# Results for crystals that contain aluminium: estimated Vickers hardness and mean nearest-neighbour distance

For 8 crystals that contain aluminium, the estimated Vickers hardness and mean nearest-neighbour distance were calculated in SevenNet at the SevenNet-l3i5 level and are listed in the table.

```
crystal,estimated Vickers hardness (GPa),mean nearest-neighbour distance (Å)
AlB2N3 (Imm2),25.1,1.63
Al6PN5 (Cm),12.0,1.94
AlB2P3 (Imm2),10.7,2.03
AlIn4N5 (R3m),8.0,2.10
AlB2As3 (Imm2),6.6,2.14
Al4AsP3 (P-4m2),5.9,2.39
AlGa4InP6 (P3m1),5.5,2.40
Al4As3P (Cm),5.0,2.43
```

The estimated Vickers hardness is highest for AlB2N3 and lowest for Al4As3P, with values of 25.1 GPa and 5.0 GPa. Sorting the table by estimated Vickers hardness turns the order by mean nearest-neighbour distance exactly around. The 3 crystals that contain nitrogen have a mean estimated Vickers hardness of 15.0 GPa, the others one of 6.7 GPa. Going down the group, the estimated Vickers hardness falls at each step: AlB2N3 25.1 GPa, AlB2P3 10.7 GPa, AlB2As3 6.6 GPa.